Work function and mean nearest-neighbour distance of selected films that contain tantalum

The following table summarizes calculated work function and mean nearest-neighbour distance for 8 films that contain tantalum. The calculations employed PBEsol as implemented in the unnamed code.

\begin{tabular}{lrrrr}
\hline
crystal & crystal structure & film & work function (eV) & mean nearest-neighbour distance (Å) \\
\hline
Ta5CoMo4(110) & P4/mmm & 6.8 Å & 4.77 & 2.6618 \\
TaAlGe(0001) & – & 9 Å, Al at the surface & 4.26 & 2.6365 \\
Hf2TaSi2(100) & P4/mbm & 6.8 Å & 4.00 & 2.5741 \\
TaAl5Rh4(110) & P4/mmm & 8.3 Å & 4.72 & 2.5324 \\
TiTaAl2Ru4(11-20) & R-3m & 4.3 Å & 4.74 & 2.4886 \\
ZrTa2C3(11-20) & P-3m1 & 9.6 Å & 3.77 & 2.1687 \\
TaNbC(11-20) & P3m1 & 4.7 Å & 3.58 & 2.0921 \\
ScTaC2(11-20) & R-3m & 6.3 Å & 3.54 & 2.0904 \\
\hline
\end{tabular}

The mean nearest-neighbour distance ranges from 2.0904 Å for ScTaC2(11-20) to 2.6618 Å for Ta5CoMo4(110). In general, the work function is larger where the mean nearest-neighbour distance is larger, although the relation is not strict. One departure from the trend concerns TaAlGe(0001) and TiTaAl2Ru4(11-20): the mean nearest-neighbour distance of TaAlGe(0001) is larger (2.6365 Å versus 2.4886 Å), yet its work function (4.26 eV) is smaller than that of TiTaAl2Ru4(11-20) (4.74 eV).